### Electron affinity and surface energy for a set of films with (100) faces

We calculated the electron affinity and surface energy of 14 films with (100) faces with PBE, using GPAW, and collected the results in the table below.

| crystal | crystal structure | film | electron affinity (eV) | surface energy (J/m²) |
|---|---|---|---|---|
| Cs2Se3(100) | Cmc2_1 | 8.1 Å | 3.256 | 0.141 |
| SrCdGeTe4(100) | P-42m | 4.2 Å | 4.000 | 0.152 |
| Cd3TeSeS(100) | Imm2 | 4.4 Å | 3.782 | 0.203 |
| RbAlF4(100) | P4/mbm | 10.4 Å | 1.415 | 0.346 |
| ZnCd2S3(100) | I-4m2 | 8.1 Å | 4.213 | 0.356 |
| Sn2SeS(100) | Pmn2_1 | 6.2 Å | 4.291 | 0.357 |
| ZnAg2SiSe4(100) | I-4 | 9.0 Å | 4.316 | 0.360 |
| Al3SbAs2(100) | I-4m2 | 8.3 Å | 4.158 | 0.615 |
| Al5P4N(100) | Imm2 | 3.7 Å | 3.798 | 0.628 |
| Al4GaAs5(100) | Imm2 | 8.1 Å | 4.085 | 0.682 |
| TiO2(100) | rutile | 7.0 Å | 5.689 | 0.726 |
| YClO(100) | P4/nmm | 5.9 Å | 3.241 | 0.769 |
| ZrO2(100) | P4_2/nmc | 10.9 Å | 2.393 | 0.895 |
| MgZnO2(100) | Pmn2_1 | 5.0 Å | 3.473 | 1.134 |

For the electron affinity, the range runs from 1.415 eV for RbAlF4(100) up to 5.689 eV for TiO2(100). We see no clear link between the electron affinity and the surface energy for these crystals.